**Table of densities for crystals of three elements**

Here the calculated densities are shown for 12 crystals of three elements. The values come from rev-vdW-DF2 calculations carried out in CP2K. Unlike the other columns, the mean atomic mass needs no calculation, since it is fixed by the formula alone.

| crystal | structure | density (g/cm³) | mean atomic mass (u) |
|---|---|---|---|
| ZrW2N3 | P-3m1 | 12.9 | 83 |
| LiIn2Rh | Heusler | 8.1 | 85 |
| W2TeS3 | Imm2 | 8.0 | 99 |
| Zr2ZnPd | Heusler | 7.9 | 89 |
| HfSiC2 | R3m | 7.3 | 58 |
| Sr2AlPd2 | Fdd2 | 5.6 | 83 |
| Mg3HgSe4 | P-43m | 4.4 | 74 |
| TiSeS | P-3m1 | 4.3 | 53 |
| Sr2TeS | P4/mmm | 4.2 | 84 |
| CaZn2P2 | P-3m1 | 4.0 | 47 |
| TiNbAl6 | C2/m | 3.9 | 38 |
| CaSe4S | Pmn2_1 | 3.2 | 65 |

The mean atomic mass mostly follows the density, so that a higher density tends to come with a higher mean atomic mass. One exception is HfSiC2 compared with Sr2TeS: its density is higher, 7.3 g/cm³ against 4.2 g/cm³, but its mean atomic mass of 58 u is lower than the 84 u of Sr2TeS. Comparing Sr2TeS with HfSiC2, the heavier atoms alone would suggest a higher density for Sr2TeS. Its atoms, however, take up more room, at 32.73 Å³ per atom compared with 13.16 Å³. As density equals mean atomic mass over volume per atom, this makes Sr2TeS the less dense crystal. The comparison of ZrW2N3 with Zr2ZnPd gives a further exception. Although ZrW2N3 reaches a higher density of 12.9 g/cm³, compared with 7.9 g/cm³ for Zr2ZnPd, its mean atomic mass (83 u) is lower than that of Zr2ZnPd (89 u). Although the atoms of Zr2ZnPd are heavier, it is the less dense of the two, because they take up more room: the volume per atom is 18.70 Å³ against 10.71 Å³ for ZrW2N3. Density is the mean atomic mass divided by the volume per atom, so this larger volume accounts for the result. Among the crystals, 3 contain selenium. Their mean density is 4.0 g/cm³, compared with 6.9 g/cm³ for the remaining ones. Of the crystals in the table, ZrW2N3 has the highest density, at 12.9 g/cm³, and CaSe4S has the lowest, at 3.2 g/cm³.